Calculated values (PBEsol, VASP) of the change in volume per atom, substitution energy, maximum gap near the Fermi level and distance to the site's neighbours for 7 zinc-doped crystals follow.

```
crystal        crystal structure                                                              defect  change in volume (%)  substitution energy (eV)  max. gap near the Fermi level (eV)  mean distance to neighbours (Å)
Al2SiO5                     Pnnm                                          Zn-doped, cell of 32 atoms                  1.64                     5.992                                 4.5                            2.055
AlBN2                       P3m1  Zn-doped, −1% biaxial strain in the (0001) plane, cell of 36 atoms                  1.38                     2.853                                 3.8                            1.969
GaAlN2                        Cm                                          Zn-doped, cell of 36 atoms                  0.73                     4.412                                 2.7                            2.005
ScAlGaN3                    I4mm   Zn-doped, −2% biaxial strain in the (001) plane, cell of 30 atoms                  1.36                     3.739                                 0.7                            2.210
Al4Sb2AsP                    R3m                                          Zn-doped, cell of 32 atoms                 -0.64                     0.618                                 0.6                            2.460
BSb                  zinc blende                                          Zn-doped, cell of 54 atoms                  1.66                     0.707                                 0.5                            2.442
Cu10Hg2Sb4S13              I-42m                                          Zn-doped, cell of 29 atoms                  1.22                    -0.553                                 0.3                            2.337
```

Maximum gap near the Fermi level ranges from 0.3 eV for Zn-doped Cu10Hg2Sb4S13 to 4.5 eV for Zn-doped Al2SiO5. Crystals with a higher substitution energy mostly have a larger maximum gap near the Fermi level as well. Zn-doped GaAlN2 and Zn-doped AlBN2 do not fit. The substitution energy is higher for Zn-doped GaAlN2 (4.412 eV against 2.853 eV), while the maximum gap near the Fermi level of Zn-doped GaAlN2 is smaller (2.7 eV against 3.8 eV). Mean maximum gap near the Fermi level: 0.5 eV for the 3 crystals that contain antimony, 2.9 eV for the rest.

Convention: defects are neutral, and the reference for added or removed atoms is the pure elements.